Calculated maximum zone-centre phonon frequency without LO shift, Young's modulus and formation energy for crystals of three elements

The 17 crystals of three elements in the table come with their maximum zone-centre phonon frequency without LO shift, Young's modulus and formation energy. These are PET-OMat-S results from UPET 0.3.1.

```
crystal,"max. phonon at Γ, no LO shift (cm⁻¹)",Young's modulus (GPa),formation energy (eV/atom)
CsFeTe2 (C2/c),239.0,10.2,-0.451
VCrP8 (C2),482.2,183.3,-0.324
Si5SnC4 (Cm),1009.9,147.5,0.547
LaTiAl4 (P6/mmm),361.9,119.5,-0.352
LaCrGe2 (Cmcm),263.7,59.9,-0.418
Nb3Cr3Ga2 (Pmm2),302.4,188.2,0.008
GaCu6Sb (Pmm2),221.1,96.1,-0.004
MnCuB8 (C2/m),890.0,315.4,0.153
Pt6Si2Ge (P-6),353.1,108.0,-0.541
Cr3Ga2W3 (Pmm2),270.6,266.3,0.121
NdMo6Te8 (R-3),276.4,79.3,-0.400
Ta6AlGa (Pm-3),282.2,121.8,-0.119
TiNb2N3 (C2/m),597.8,325.1,-1.222
TlMo3N (Pm-3m),503.3,269.2,0.112
ZnAl3Co12 (P4/mmm),341.8,131.0,-0.115
Ga3B2N5 (I-4m2),1002.3,348.4,-0.484
TaNb2P3 (P-6m2),394.3,294.6,-0.967
```

Ga3B2N5 has the highest Young's modulus here (348.4 GPa). CsFeTe2 has the lowest (10.2 GPa). Where the maximum zone-centre phonon frequency without LO shift is higher, the Young's modulus is usually higher too. LaTiAl4 and Cr3Ga2W3 go against this tendency. LaTiAl4 has the higher maximum zone-centre phonon frequency without LO shift (361.9 cm⁻¹ against 270.6 cm⁻¹), but its Young's modulus is lower (119.5 GPa against 266.3 GPa). 3 crystals in the table contain nitrogen. Their mean Young's modulus is 314.2 GPa, compared with 151.5 GPa for the remaining ones. Si5SnC4 has a maximum zone-centre phonon frequency without LO shift of 1009.9 cm⁻¹ and Ga3B2N5 one of 1002.3 cm⁻¹. Their Young's modulus values, 147.5 GPa and 348.4 GPa, lie well apart.